For 8 crystals with the rock-salt structure, the lattice parameter a and band gap were calculated with GPAW at the MS2 level. The results are given in the table.

```
crystal	a (Å)	band gap (eV)
PbTe	6.434	0.649
YSb	6.159	0.000
PbS	5.937	0.397
NaCl	5.585	5.964
GeS	5.380	0.000
MgS	5.188	3.419
CeO	4.928	0.000
BN	3.479	1.503
```

No systematic dependence of the lattice parameter a on the band gap can be discerned from these data.